For 13 sheets that contain sulfur, we calculated the energy above the bulk, mean nearest-neighbour distance and layer spacing with PET-OMat-S+D3(BJ), using UPET 0.3.1. The results are collected in the table below.

| crystal | form | energy above the bulk (J/m²) | mean nearest-neighbour distance (Å) | layer spacing (Å) |
|---|---|---|---|---|
| InS | 5 layers | 0.62 | 2.5547 | 4.106 |
| PtS2 | 2 layers | 0.63 | 2.3880 | 4.763 |
| Pt4SeS7 | 3 layers | 0.65 | 2.3979 | 4.778 |
| TaIrS4 | 2 layers | 0.49 | 2.3942 | 5.772 |
| TaInSe2S2 | 2 layers | 0.42 | 2.5205 | 5.822 |
| MnReS4 | 2 layers | 0.48 | 2.2832 | 5.877 |
| Sn2SeS3 | 3 layers | 0.34 | 2.6084 | 5.942 |
| SnSeS | 4 layers | 0.36 | 2.6435 | 5.968 |
| Mo2Se3S | 2 layers | 0.56 | 2.4619 | 6.276 |
| CdSnS2 | 3 layers | 0.33 | 2.5523 | 7.645 |
| GaInS2 | 3 layers | 0.31 | 2.4463 | 7.867 |
| GaIn5Se5S | 2 layers | 0.31 | 2.5843 | 8.249 |
| In2S3 | 2 layers | 0.35 | 2.5833 | 8.854 |

In most cases, the crystal with the higher energy above the bulk has the smaller layer spacing. Compare Mo2Se3S and TaInSe2S2: Mo2Se3S has a higher energy above the bulk, 0.56 J/m² against 0.42 J/m², and still its layer spacing of 6.276 Å is larger than the 5.822 Å of TaInSe2S2. The mean energy above the bulk is 0.34 J/m² among the 3 crystals that contain tin and 0.48 J/m² among all others.